**Calculated formation energy, minimum direct gap and volume per atom of crystals of space group R3**

I run LDA calculations in Quantum ESPRESSO for 15 crystals of space group R3, and the table shows the resulting formation energy, minimum direct gap and volume per atom. The mean atomic mass is taken from the formula, not from the calculations.

| crystal | formation energy (eV/atom) | mean atomic mass (u) | minimum direct gap (eV) | volume per atom (Å³) |
|---|---|---|---|---|
| Ru4Si3Ge | -0.5849 | 70.15 | 0.29 | 12.96 |
| Li2NbBiO6 | -2.1009 | 41.18 | 1.66 | 11.26 |
| Sc2TiGeO6 | -3.1911 | 30.64 | 1.73 | 11.34 |
| KHgAs3O6 | -1.2730 | 50.95 | 1.75 | 18.39 |
| CsHgAs3O6 | -1.2888 | 59.48 | 1.89 | 18.99 |
| AlIn3O6 | -2.2509 | 46.74 | 2.00 | 11.17 |
| ScGa2InO6 | -2.5252 | 39.52 | 3.22 | 10.49 |
| NaLiTaNbO6 | -2.8918 | 39.98 | 3.27 | 10.94 |
| Mg2TiGeO6 | -2.9042 | 26.51 | 3.37 | 9.72 |
| Sc2TiZnO6 | -3.3286 | 29.92 | 3.46 | 10.61 |
| SrSc2TiO6 | -3.6508 | 32.14 | 3.50 | 11.78 |
| Sc2GaInO6 | -2.9552 | 37.04 | 3.61 | 11.01 |
| Sc2AlInO6 | -3.2477 | 32.77 | 3.77 | 10.72 |
| ScAl2GaO6 | -3.2107 | 26.46 | 4.69 | 9.32 |
| Mg2SiGeO6 | -2.8309 | 24.53 | 5.10 | 9.04 |

- The formation energy ranges from -3.6508 eV/atom for SrSc2TiO6 up to -0.5849 eV/atom for Ru4Si3Ge.
- I see a tendency for the mean atomic mass to be higher in crystals whose formation energy is higher.
- Against this tendency, Mg2SiGeO6 has a higher formation energy than Sc2AlInO6 (-2.8309 eV/atom against -3.2477 eV/atom) and yet a lower mean atomic mass (24.53 u against 32.77 u).
- Averaged over the crystals that contain scandium, 7 in all, the formation energy is -3.1585 eV/atom. For the rest it is -2.0157 eV/atom.